Distance to the site's neighbours and change in volume per atom of point defects in crystals that contain palladium

The distance to the site's neighbours and change in volume per atom of 6 point defects in crystals that contain palladium are shown below. They were computed with VASP 6.6.1 at the r2SCAN level.

\begin{tabular}{lrrrr}
\hline
crystal & crystal structure & defect & mean distance to neighbours (Å) & change in volume (\%) \\
\hline
Ag2PdO2 & Immm & 7.14\% N & 2.08 & -0.3 \\
NaPd3O4 & Pm-3n & Cd-doped, cell of 32 atoms & 2.43 & 1.5 \\
GaCdPd10As2 & Pmmm & 5\% Ag & 2.64 & 0.7 \\
Li2CdPd & Heusler & 12.5\% In & 2.72 & 0.4 \\
PdIr5 & P-3m1 & 11.1\% Pt & 2.75 & 0.0 \\
LiPd7 & Fm-3m & Mg-doped, cell of 32 atoms & 2.77 & 0.7 \\
\hline
\end{tabular}

No clear link between the change in volume per atom and the distance to the site's neighbours appears in these data. The distance to the site's neighbours ranges from 2.08 Å for Ag2PdO2 with 7.14% N to 2.77 Å for Mg-doped LiPd7.